For 16 crystals of space group Imm2 I calculated the formation energy and volume per atom with SevenNet-0+D3(BJ), using SevenNet 0.13.0. The results are in the table below. The mean atomic mass column comes from the chemical formula alone.

| crystal | formation energy (eV/atom) | volume per atom (Å³) | mean atomic mass (u) |
|---|---|---|---|
| ZnCd2Te3 | -0.371 | 32.35 | 112 |
| Cd2HgSeS2 | -0.491 | 26.64 | 95 |
| Ga5Sb4As | -0.122 | 27.45 | 91 |
| GaIn6As6P | -0.182 | 27.11 | 89 |
| ZnCd2Se3 | -0.601 | 26.57 | 88 |
| Cd5SeS4 | -0.654 | 25.91 | 77 |
| SrHf2PbO6 | -3.103 | 13.79 | 75 |
| ZnCd2S3 | -0.734 | 23.20 | 64 |
| ZnCd2O3 | -1.175 | 15.02 | 56 |
| Zn5SeS4 | -0.830 | 20.11 | 53 |
| Al2Ga2InP5 | -0.426 | 21.14 | 46 |
| SrCaZr2O6 | -3.347 | 13.70 | 41 |
| SiGeSn2O8 | -1.939 | 10.55 | 39 |
| Zr2SiSnO8 | -2.715 | 11.57 | 38 |
| SnSiO4 | -2.052 | 21.17 | 35 |
| Zr2SiGeO8 | -2.695 | 10.88 | 34 |

As a rule, the higher the formation energy, the larger the volume per atom, although the trend is not strict. One exception is SiGeSn2O8: its formation energy is higher than that of SrHf2PbO6 (-1.939 eV/atom against -3.103 eV/atom), yet its volume per atom is smaller (10.55 Å³ against 13.79 Å³). A further case is Al2Ga2InP5 compared with Cd5SeS4. Its formation energy is higher (-0.426 eV/atom versus -0.654 eV/atom), and still the volume per atom comes out smaller for Al2Ga2InP5, at 21.14 Å³ against 25.91 Å³ for Cd5SeS4. The highest formation energy in the table belongs to Ga5Sb4As (-0.122 eV/atom), the lowest to SrCaZr2O6 (-3.347 eV/atom).